The table gives minimum optical phonon frequency, lattice parameter a and band gap of 11 crystals of space group R3m. These are calculated values, obtained with PBE+D3 in CP2K.

```
crystal	min. optical phonon at Γ (cm⁻¹)	a (Å)	band gap (eV)
CdHgTeSe	20.31	4.51	0.00
Cd2SeS	33.24	4.25	0.65
InAlSb2	38.52	4.52	0.30
In2AsP	44.76	4.28	0.00
SiGeSn2	47.38	4.34	0.00
Al2SbP	72.28	4.12	0.37
InBP2	85.62	3.66	0.00
ZnSnN2	90.13	3.43	0.00
GaBAs2	106.26	3.71	0.22
CdSiN2	111.81	3.14	0.00
GeSiC2	171.85	3.17	0.55
```

- The minimum optical phonon frequency of GeSiC2 is the highest in the set (171.85 cm⁻¹). The minimum optical phonon frequency of CdHgTeSe is the lowest (20.31 cm⁻¹).
- Sorting by minimum optical phonon frequency roughly reverses the order by lattice parameter a. A higher minimum optical phonon frequency mostly means a smaller lattice parameter a.
- SiGeSn2 and Cd2SeS do not fit. With 47.38 cm⁻¹ against 33.24 cm⁻¹, SiGeSn2 has the higher minimum optical phonon frequency. Its lattice parameter a, 4.34 Å, is nonetheless larger than that of Cd2SeS, 4.25 Å.
- Grouped by whether they contain silicon: mean minimum optical phonon frequency is 110.35 cm⁻¹ for the 3 that do and 61.39 cm⁻¹ for those that do not.